For 8 crystals that contain tellurium I have computed the Fermi velocity and density of states near the Fermi level with r2SCAN, using VASP. The results are collected in the table below. The geometries come from an earlier relaxation with rev-vdW-DF2. I have included the mean atomic mass for reference. It is taken from the formula, not computed.

| crystal | mean Fermi velocity (×10⁵ m/s) | mean atomic mass (u) | DOS within 0.2 eV of the Fermi level (states/eV per atom) |
|---|---|---|---|
| Mn2TeSe (P4mm) | 2.90 | 79.1 | 0.813 |
| ReTe2 (CdI2 type) | 4.76 | 147.1 | 0.577 |
| GaAgTe2 (R3m) | 6.49 | 108.2 | 0.527 |
| Cr2TeSe (P4mm) | 3.09 | 77.6 | 0.465 |
| AgInTe2 (R3m) | 6.20 | 119.5 | 0.429 |
| AlAgTe2 (R3m) | 6.50 | 97.5 | 0.350 |
| PtTeSe (P3m1) | 5.08 | 133.9 | 0.293 |
| AlCuTe2 (Amm2) | 8.96 | 86.4 | 0.224 |

On the whole, crystals with a higher density of states near the Fermi level have a lower Fermi velocity, although there are exceptions. Consider GaAgTe2 and PtTeSe. The density of states near the Fermi level is 0.527 states/eV per atom for GaAgTe2 and 0.293 states/eV per atom for PtTeSe, so GaAgTe2 has the higher density of states near the Fermi level. Its Fermi velocity, however, is higher: 6.49 ×10⁵ m/s, as against 5.08 ×10⁵ m/s. The highest Fermi velocity in the table belongs to AlCuTe2 and the lowest to Mn2TeSe. Among the crystals that contain selenium, of which there are 3, the Fermi velocity averages 3.69 ×10⁵ m/s, while among the rest it averages 6.58 ×10⁵ m/s.